## Longitudinal speed of sound, elastic constant C33 and Fermi velocity of crystals of space group P4/mmm

Below are 15 crystals of space group P4/mmm. The longitudinal speed of sound, elastic constant C33 and Fermi velocity in the table come from PBEsol calculations run in VASP.

\begin{tabular}{lrrr}
\hline
crystal & longitudinal speed of sound (km/s) & C33 (GPa) & mean Fermi velocity (×10⁵ m/s) \\
\hline
LuIn2Si & 3.71 & 101 & 7.476 \\
ScAlSb2 & 4.28 & 118 & 5.572 \\
TiIn & 5.12 & 158 & 3.621 \\
Mn2CoAu & 4.69 & 194 & 4.705 \\
ZnNiAu2 & 4.02 & 204 & 5.245 \\
FeCu & 5.37 & 239 & 3.461 \\
Hf2NiRu & 4.52 & 254 & 4.104 \\
BeNiPt2 & 4.78 & 255 & 3.564 \\
Ta2PtW & 4.51 & 336 & 3.954 \\
HfIr & 4.17 & 343 & 5.158 \\
TaCoRu2 & 5.92 & 407 & 3.964 \\
HfTiAsC & 5.95 & 462 & 5.438 \\
WMo3 & 6.12 & 515 & 4.822 \\
ZrMoCN & 8.16 & 560 & 5.967 \\
TaWC2 & 6.57 & 812 & 8.525 \\
\hline
\end{tabular}

There is a tendency for the elastic constant C33 to be higher where the longitudinal speed of sound is higher. TiIn and HfIr go against this: the longitudinal speed of sound of TiIn is higher (5.12 km/s against 4.17 km/s), yet its elastic constant C33 is lower (158 GPa against 343 GPa). Split the table into the 3 crystals that contain carbon and the others: the mean elastic constant C33 is 611 GPa for the first group and 260 GPa for the second.